### Elastic constant C44, elastic constant C11 and mean nearest-neighbour distance in crystals of space group Im-3m, computed values

This table holds the elastic constant C44, elastic constant C11 and mean nearest-neighbour distance of 15 crystals of space group Im-3m. The numbers come from MACE-MPA-0 calculations run in MACE.

| crystal | C44 (GPa) | C11 (GPa) | mean nearest-neighbour distance (Å) |
|---|---|---|---|
| Cs4CaPb3Br12 | 5 | 43 | 3.21 |
| AgSe3 | 17 | 129 | 2.80 |
| NbIn7 | 21 | 42 | 3.16 |
| Ca3Cu8 | 34 | 98 | 2.63 |
| V7Cu | 53 | 228 | 2.57 |
| V7Ru | 53 | 324 | 2.60 |
| Ti3AlNi4 | 61 | 147 | 2.58 |
| Ta3Mo5 | 64 | 495 | 2.78 |
| Ti3AlRh4 | 64 | 171 | 2.66 |
| Ti3AlCu4 | 76 | 116 | 2.65 |
| Nb3W5 | 86 | 511 | 2.79 |
| NiCu7 | 103 | 127 | 2.49 |
| Fe7W | 123 | 276 | 2.51 |
| Ti4Co7Si6 | 127 | 312 | 2.39 |
| Mn3FeNi12 | 129 | 287 | 2.51 |

Crystals with a higher elastic constant C44 tend to have a smaller mean nearest-neighbour distance. Compare Nb3W5 (elastic constant C44 86 GPa, mean nearest-neighbour distance 2.79 Å) with V7Cu (elastic constant C44 53 GPa, mean nearest-neighbour distance 2.57 Å). Nb3W5 has the higher elastic constant C44, yet the larger mean nearest-neighbour distance. Cs4CaPb3Br12 has the largest mean nearest-neighbour distance in the table, with 3.21 Å. Ti4Co7Si6 has the smallest mean nearest-neighbour distance, with 2.39 Å.